### Crystals that contain arsenic: density and mean nearest-neighbour distance

The table lists 16 crystals that contain arsenic together with their density and mean nearest-neighbour distance, as calculated with SevenNet-0 in SevenNet 0.13.0. Unlike the other columns, the mean atomic mass comes straight from the formula rather than from the calculations.

```
crystal     structure  density (g/cm³)  mean atomic mass (u)  mean nearest-neighbour distance (Å)
Al5AsP4           I-4             2.60                    33                                2.390
Al5AsP4         I-4m2             2.60                    33                                2.392
Al3BAs2P2          Pm             3.25                    38                                2.230
Rb2VAsP          Immm             4.03                    66                                2.751
GaAlAs2          P3m1             4.32                    62                                2.484
AlIn3AsP3        Aem2             4.38                    67                                2.475
CaInAsO        P6_3mc             4.60                    61                                2.310
GaIn3AsP3          Cm             4.72                    73                                2.504
As4N3F3          C2/m             4.88                    40                                2.006
GaInSbAs         P3m1             5.31                    95                                2.642
GaAs        NiAs type             6.07                    72                                2.707
GaIn5As2N4       P31m             6.18                    71                                2.219
In6Sb2As3P       P3m1             6.57                    99                                2.860
BaFe2As2       I4/mmm             6.61                    80                                2.546
CaAuAs       P6_3/mmc             7.48                   104                                2.801
Cu3As           Pm-3n             8.28                    66                                2.440
```

The mean nearest-neighbour distance ranges from 2.006 Å for As4N3F3 up to 2.860 Å for In6Sb2As3P. As a rough rule here, the higher the mean atomic mass, the larger the mean nearest-neighbour distance.

The trend does not hold for GaIn3AsP3 compared with Rb2VAsP. With 73 u against 66 u, GaIn3AsP3 has the higher mean atomic mass, but its mean nearest-neighbour distance of 2.504 Å is smaller than that of Rb2VAsP, which is 2.751 Å. Likewise, GaIn5As2N4 has a higher mean atomic mass than Al5AsP4 (I-4m2) (71 u and 33 u), while its mean nearest-neighbour distance is smaller, with 2.219 Å for GaIn5As2N4 and 2.392 Å for Al5AsP4 (I-4m2). Keep in mind that these results say nothing about whether every crystal here can actually be made. Some exist only on paper.